**Comparison of point defects in crystals that contain titanium by maximum gap near the Fermi level and distance to the site's neighbours**

The table below lists the maximum gap near the Fermi level and distance to the site's neighbours of 10 point defects in crystals that contain titanium. All values were calculated with PBEsol in the unnamed code.

```
crystal     crystal structure                      defect  max. gap near the Fermi level (eV)  mean distance to neighbours (Å)
BaTiO3                   P4mm                      25% Sr                                 1.9                             2.78
Sr2TiO4                I4/mmm  Se-doped, cell of 35 atoms                                 1.5                             2.39
TiZnO3                    R-3  Sn-doped, cell of 40 atoms                                 3.1                             2.07
TiO2                     Pnma  Hf-doped, cell of 24 atoms                                 2.6                             2.06
BaSr2Ti3O9              P-3m1  Sc-doped, cell of 30 atoms                                 2.2                             2.05
TiSiC2                    R3m  Al-doped, cell of 28 atoms                                 1.3                             2.04
Ba2ZrTiO6               Fm-3m   V-doped, cell of 40 atoms                                 1.9                             1.99
Ti2SiGeO8                Immm  Ta-doped, cell of 36 atoms                                 1.2                             1.97
Zr2HfTiO8                C222                       25% V                                 2.2                             1.96
ZrHfTi2O8                  Cm   V-doped, cell of 36 atoms                                 2.2                             1.94
```

The distance to the site's neighbours spans a range from 1.94 Å for V-doped ZrHfTi2O8 up to 2.78 Å for BaTiO3 with 25% Sr, which mark the smallest and largest values in the set. Within this table, the distance to the site's neighbours and the maximum gap near the Fermi level look unrelated.